### Point defects in crystals that contain silver, distance to the site's neighbours and change in volume per atom

This page lists the distance to the site's neighbours and change in volume per atom of 15 point defects in crystals that contain silver. I calculated all values with PBEsol in VASP.

```
crystal,crystal structure,defect,mean distance to neighbours (Å),change in volume (%)
Al6Ag,C2/m,8.33% Pb,3.11,8.454
KAgO2,Cmcm,12.5% Sr,2.55,-1.619
Ag2Pt3,C2/m,25% Cd,2.83,1.350
Ag2IBr,R3m,"Se-doped, cell of 28 atoms",2.51,-1.163
Li3Ag3BrCl5,P3m1,"Cu-doped, cell of 36 atoms",2.60,-1.261
CuAg5Sn2,Pmm2,25% Ge,2.88,-1.867
AlAgO2,P6_3/mmc,"25% Hg, +1% biaxial strain in the (0001) plane",2.28,4.061
LiAg2Br3,Cmmm,"Ni-doped, cell of 24 atoms",2.63,-2.165
Ag3Hg,Cu3Au type,"Al-doped, cell of 32 atoms",2.86,-0.862
Ag2Te,P2_1/c,6.25% Pb,3.14,3.281
NaAgF2,Pm,16.7% O,2.32,-0.764
RbAgO,I4/mmm,"Pb-doped, cell of 36 atoms",2.20,1.590
AgHgAsS3,Cc,16.7% Li,2.50,-2.748
AlAg4,R-3m,3.57% In,2.90,1.000
Ag,R-3m,3.7% Au,2.87,-0.139
```

Of all entries, Ag2Te with 6.25% Pb has the largest distance to the site's neighbours, at 3.14 Å, and Pb-doped RbAgO has the smallest, at 2.20 Å. Change in volume per atom does not follow distance to the site's neighbours in any obvious way in these data. Of the entries, 3 contain oxygen. Their mean distance to the site's neighbours is 2.34 Å, while the other crystals come to 2.76 Å. Al6Ag with 8.33% Pb and Ag2Te with 6.25% Pb have nearly the same distance to the site's neighbours (3.11 Å and 3.14 Å), but clearly different changes in volume per atom (8.454 % and 3.281 %).